## Formation energy, density and volume per atom of crystals that contain yttrium

For 14 crystals that contain yttrium, the formation energy, density and volume per atom were calculated with MACE-MPA-0. The calculations were done in MACE 0.3.16. The table shows the results. The mean atomic mass follows from the formula alone. No calculation was needed for it.

\begin{tabular}{lrrrrr}
\hline
crystal & structure & formation energy (eV/atom) & density (g/cm³) & mean atomic mass (u) & volume per atom (Å³) \\
\hline
Y2Ge2O7 & C2/m & -2.7671 & 4.528 & 40 & 14.51 \\
YAlO3 & C2/m & -3.2664 & 4.490 & 33 & 12.12 \\
YGaP2 & P3m1 & -0.6258 & 3.534 & 55 & 25.91 \\
LuYO3 & cubic perovskite & -3.0582 & 7.021 & 62 & 14.75 \\
LaYH2O4 & Pm & -2.7705 & 4.880 & 37 & 12.50 \\
Y2C2N4O & C2/c & -1.3079 & 4.008 & 30 & 12.61 \\
YAlAu & half-Heusler & -0.5892 & 7.068 & 104 & 24.50 \\
LuYAl2O6 & R32 & -3.4475 & 6.747 & 41 & 10.19 \\
LaLuY2O6 & Cm & -3.6372 & 6.801 & 59 & 14.35 \\
YAl2InN4 & Pmmm & -0.6744 & 5.619 & 39 & 11.59 \\
KYHf2Se6 & Amm2 & -1.2677 & 5.506 & 96 & 28.91 \\
YSc3B8 & P6/mmm & -0.7620 & 4.101 & 26 & 10.47 \\
Y2InBN4 & Cm & -0.7900 & 4.137 & 45 & 18.04 \\
YMn6Ge4Sn2 & P-6m2 & -0.2240 & 7.560 & 73 & 15.99 \\
\hline
\end{tabular}

The table spans values of the density from 3.534 g/cm³ to 7.560 g/cm³. The top value is found for YMn6Ge4Sn2. The bottom value is found for YGaP2. Most crystals with a higher mean atomic mass also show a higher density. This does not have to hold for every pair. Comparing YGaP2 and LaYH2O4 shows an exception. The mean atomic mass is higher for YGaP2 (55 u) than for LaYH2O4 (37 u). The density, however, is lower for YGaP2 (3.534 g/cm³) than for LaYH2O4 (4.880 g/cm³). YGaP2 has the heavier atoms of the two. Even so, it is the less dense crystal. Its volume per atom is 25.91 Å³, against 12.50 Å³ for LaYH2O4. Since density is mass per volume, this difference in volume explains the result. The mean density differs between two groups. It is 6.856 g/cm³ for the 3 crystals that contain lutetium. It is 5.039 g/cm³ for the others.